For this exercise we take 14 crystals with the rock-salt structure and tabulate their volume per atom and Fermi velocity, values that were calculated with r2SCAN using VASP 6.6.1.

```
crystal  volume per atom (Å³)  mean Fermi velocity (×10⁵ m/s)
HoS                      21.0                            1.82
ZrGe                     20.5                            5.06
HfGe                     19.8                            5.61
WP                       15.1                            5.83
ZrSb                     25.0                            6.10
ThSb                     32.4                            6.33
BeTe                     19.3                            6.72
ZrAs                     20.4                            7.49
ZrP                      18.5                            8.31
CuSe                     16.6                            8.33
GaSe                     20.4                            9.77
PdSi                     15.9                            9.97
AgBi                     25.7                           11.67
AsTe                     25.7                           15.45
```

In this set of crystals, knowing the Fermi velocity tells us little about the volume per atom. The volume per atom increases steadily through the series ZrP 18.5 Å³, ZrAs 20.4 Å³, ZrSb 25.0 Å³, in which one element descends its group of the periodic table. Of all the crystals in the table, ThSb has the largest volume per atom, 32.4 Å³, and WP the smallest, 15.1 Å³.